We start with a table of 13 crystals that contain potassium. Its columns show the maximum zone-centre phonon frequency without LO shift, minimum direct gap, formation energy and refractive index, each calculated with VASP 6.6.1 at the PBEsol level.

| crystal | structure | max. phonon at Γ, no LO shift (cm⁻¹) | minimum direct gap (eV) | formation energy (eV/atom) | long-wavelength refractive index |
|---|---|---|---|---|---|
| KN3 | P4/mmm | 2212.2 | 3.5 | −0.23 | 1.6 |
| K2TaNbO6 | P4mm | 868.2 | 1.8 | −2.70 | 2.4 |
| KS | P-62m | 477.4 | 1.8 | −0.95 | 1.8 |
| CsKF2 | P4/mmm | 204.9 | 5.2 | −2.65 | 1.5 |
| K2Na3I5 | I4/mmm | 166.9 | 3.5 | −1.48 | 1.8 |
| K2MgH4 | I4/mmm | 1197.3 | 3.7 | −0.29 | 1.8 |
| K4SnS4 | P-43m | 328.9 | 2.0 | −0.96 | 1.9 |
| KH | rock salt | 469.5 | 3.2 | −0.22 | 1.7 |
| K3NaS2O8 | P-3m1 | 1159.3 | 5.6 | −1.97 | 1.5 |
| KBaZrNbO6 | F-43m | 837.6 | 2.3 | −3.05 | 2.3 |
| K3Mo2IO7 | P6_3/mmc | 945.4 | 2.8 | −2.05 | 1.8 |
| KNbO3 | Amm2 | 574.2 | 2.8 | −2.65 | 2.4 |
| KLi2AsO4 | I-42m | 774.7 | 4.3 | −1.88 | 1.7 |

- If we pick out the 3 crystals that contain niobium, their average minimum direct gap is 2.3 eV. For the others, it is 3.6 eV.
- As a rule, crystals with a higher refractive index have a smaller minimum direct gap, though there are exceptions.
- Not every pair follows this. The minimum direct gap of KNbO3 (2.8 eV) is larger than that of KS (1.8 eV), even though KNbO3 has a higher refractive index, 2.4 against 1.8.